Crystals that contain sulfur compared by band gap and effective hole mass

The table lists 9 crystals that contain sulfur with their band gap and effective hole mass. We calculate all values with vdW-DF-cx in SIESTA 5.4.2.

```
crystal,structure,band gap (eV),hole mass (mₑ)
Zn3Cd3Te2Se2S2,Pm,0.645,0.3
Mg2Cd3Hg3S8,P222,1.045,0.3
MgZnSeS,R3m,2.006,0.3
LaYAl2S6,R32,1.304,0.4
MgZn3S4,P3m1,2.345,0.5
W4Te3S5,Pm,0.377,0.8
Ag3SI,R3,0.652,0.9
ZnPbS2,P-6m2,0.649,1.1
CaAl2S4,spinel,2.458,1.8
```

In this table the band gap and the effective hole mass show no clear relation. The 3 crystals that contain magnesium have a mean band gap of 1.799 eV. The others have a mean of 1.014 eV. The band gap ranges from 0.377 eV for W4Te3S5 to 2.458 eV for CaAl2S4. Zn3Cd3Te2Se2S2 and ZnPbS2 match closely in band gap, at 0.645 eV and 0.649 eV. In effective hole mass they differ clearly, with 0.3 mₑ and 1.1 mₑ.